**Films with (11-20) faces and their calculated density of states near the Fermi level, mean nearest-neighbour distance, work function and surface energy**

We take 10 films with (11-20) faces and compare their density of states near the Fermi level, mean nearest-neighbour distance, work function and surface energy, calculated with PBE using Quantum ESPRESSO.

```
crystal,crystal structure,film,DOS within 0.2 eV of the Fermi level (states/eV per atom),mean nearest-neighbour distance (Å),work function (eV),surface energy (J/m²)
ZrTiGe2(11-20),R-3m,7.6 Å,0.8,2.59,4.34,1.731
TiAs(11-20),P6_3/mmc,5.5 Å,0.7,2.47,4.32,1.380
PtTeSe(11-20),P-3m1,7.8 Å,0.6,2.56,4.94,0.699
NiPdBi2(11-20),P-3m1,4.3 Å,0.6,2.62,3.81,0.499
Nb3VC2N2(11-20),P-6m2,7.3 Å,0.5,2.04,3.48,1.631
Ti4CN3(11-20),R-3m,4.5 Å,0.4,2.07,3.55,3.035
AlAg(11-20),R-3m,10.4 Å,0.4,2.76,4.24,0.824
Al3Ir(11-20),P6_3/mmc,6.4 Å,0.3,2.50,4.53,1.278
Ti2CN(11-20),R-3m,7.6 Å,0.3,2.06,3.64,3.107
GaSe(11-20),NiAs type,13.4 Å,0.2,2.70,4.79,0.268
```

Sorting by surface energy does not put the density of states near the Fermi level in any recognisable order. The highest density of states near the Fermi level belongs to ZrTiGe2(11-20), at 0.8 states/eV per atom, and the lowest density of states near the Fermi level to GaSe(11-20), at 0.2 states/eV per atom.